This table gathers calculated density of states near the Fermi level and volume per atom for 10 crystals of four elements. The calculations were done in SIESTA 5.4.2 with PBE. The mean atomic mass in the table is not a result of the calculations. It follows directly from the formula.

| crystal | structure | DOS within 0.2 eV of the Fermi level (states/eV per atom) | volume per atom (Å³) | mean atomic mass (u) |
|---|---|---|---|---|
| NbVBC | R3m | 0.5 | 10.6 | 41.67 |
| LiCuSi2B2 | P-3m1 | 0.2 | 12.7 | 24.71 |
| Ba2NbFeO6 | P4/mmm | 0.2 | 13.8 | 51.94 |
| Ti2NbVSi4 | Pmmm | 0.6 | 14.7 | 43.99 |
| YVCoCu | Amm2 | 0.8 | 17.1 | 65.58 |
| Ni3CuSn2Bi | Cm | 0.6 | 17.8 | 98.00 |
| PdPtPI | P3m1 | 0.9 | 20.4 | 114.84 |
| BaInNi2Ge | I4mm | 0.6 | 22.0 | 88.43 |
| MgCuSeS | Pmm2 | 0.8 | 22.8 | 49.72 |
| Pt2Te2SeS | Pm | 0.3 | 22.9 | 126.07 |

- Of the crystals in the table, Pt2Te2SeS has the largest volume per atom, at 22.9 Å³, and NbVBC has the smallest volume per atom, at 10.6 Å³.
- The volume per atom and the mean atomic mass mostly rise together here.
- The tendency does not hold everywhere. Compare MgCuSeS and Ni3CuSn2Bi: the volume per atom is 22.8 Å³ for MgCuSeS and 17.8 Å³ for Ni3CuSn2Bi, while the mean atomic mass is 49.72 u for MgCuSeS and 98.00 u for Ni3CuSn2Bi, so the mean atomic mass of MgCuSeS is lower.
- A similar volume per atom does not mean a similar mean atomic mass: MgCuSeS has 22.8 Å³ and Pt2Te2SeS has 22.9 Å³, but their mean atomic masses are 49.72 u and 126.07 u.
- The mean volume per atom is 13.0 Å³ for the 3 crystals that contain niobium and 19.4 Å³ for those that do not.

As is typical for PBE, the calculated volumes are expected to be a little too large, and the densities a little too low.